The table lists distance to the site's neighbours, density of states near the Fermi level and change in volume per atom for 12 point defects in crystals that contain tungsten, calculated with r2SCAN in the unnamed plane-wave code.

```
crystal	crystal structure	defect	mean distance to neighbours (Å)	DOS within 0.4 eV of the Fermi level (states/eV per atom)	change in volume (%)
Al10WMo	P312	Ga-doped, cell of 48 atoms	2.784	0.18	0.05
RuWO4	P-42_1m	F-doped, cell of 24 atoms	2.148	0.24	1.77
TaWN2	Pmm2	8.33% C	2.192	0.34	0.21
WB2	P6_3/mmc	3.12% Ga	1.913	0.26	2.62
WMoSi2Ge2	Cmmm	Sb-doped, cell of 36 atoms	2.736	0.16	1.52
HfWO4	Pc	Cl-doped, cell of 24 atoms	2.498	0.31	4.14
WSiGe	I4mm	Ga-doped, cell of 27 atoms	2.675	0.20	0.01
Ti3WSi3Ge	Pm	16.7% Al	2.803	0.51	0.38
ThWB4	Cmmm	Y-doped, cell of 24 atoms	2.887	0.27	-1.53
W2MoSi6	Fmmm	Nb-doped, cell of 27 atoms	2.630	0.16	0.90
W	Pm-3n	6.25% Ti	2.934	0.49	-0.10
TaW3Si8	I4/mmm	Ga-doped, cell of 24 atoms	2.655	0.24	0.79
```

By and large, the crystals with the larger distance to the site's neighbours are those with the smaller change in volume per atom. Against this tendency, the distance to the site's neighbours of Sb-doped WMoSi2Ge2 exceeds that of TaWN2 with 8.33% C (2.736 Å against 2.192 Å), while its change in volume per atom is larger: 1.52 % against 0.21 %. A further exception is Ti3WSi3Ge with 16.7% Al against Ga-doped WSiGe: its distance to the site's neighbours is larger (2.803 Å against 2.675 Å), but its change in volume per atom is larger (0.38 % against 0.01 %). The largest change in volume per atom belongs to Cl-doped HfWO4 (4.14 %), the smallest to Y-doped ThWB4 (-1.53 %).